### Volume per atom, minimum direct gap and formation energy for crystals that contain indium

The table lists volume per atom, minimum direct gap and formation energy for 15 crystals that contain indium, calculated with PBEsol+D3 in GPAW 26.7.0.

\begin{tabular}{lrrrr}
\hline
crystal & structure & volume per atom (Å³) & minimum direct gap (eV) & formation energy (eV/atom) \\
\hline
AlIn2Sb2As & I-4m2 & 29.818 & 0.2 & -0.118 \\
In4Se3S & P3m1 & 27.299 & 0.5 & -0.522 \\
In2SeS & R3m & 26.273 & 0.5 & -0.552 \\
GaInSe2 & P-3m1 & 25.870 & 0.4 & -0.512 \\
GaInSe2 & R3m & 25.551 & 0.3 & -0.513 \\
AlInAs2 & P-4m2 & 24.894 & 0.8 & -0.304 \\
Ga3InSe4 & P3m1 & 24.616 & 0.5 & -0.536 \\
GaIn2AsP2 & Imm2 & 24.046 & 0.6 & -0.259 \\
AlIn2AsP2 & Imm2 & 23.969 & 1.1 & -0.315 \\
GaInS2 & R3m & 22.730 & 0.9 & -0.652 \\
AlGaInP3 & P3m1 & 21.752 & 0.9 & -0.365 \\
In2BAsP2 & Imm2 & 20.324 & 0.7 & -0.095 \\
InO & I4/mmm & 17.823 & 0.7 & -1.400 \\
GaIn3H12 & R-3m & 15.314 & 1.8 & 0.274 \\
AlGaInN3 & P3m1 & 12.377 & 0.7 & -0.639 \\
\hline
\end{tabular}

A smaller volume per atom is mostly found in crystals whose minimum direct gap is larger. Compare AlIn2AsP2 and AlGaInN3: the minimum direct gap is larger for AlIn2AsP2 (1.1 eV, against 0.7 eV), but the volume per atom is larger (23.969 Å³, against 12.377 Å³). 5 crystals here contain selenium. Their volume per atom averages 25.922 Å³, against 21.305 Å³ for the others.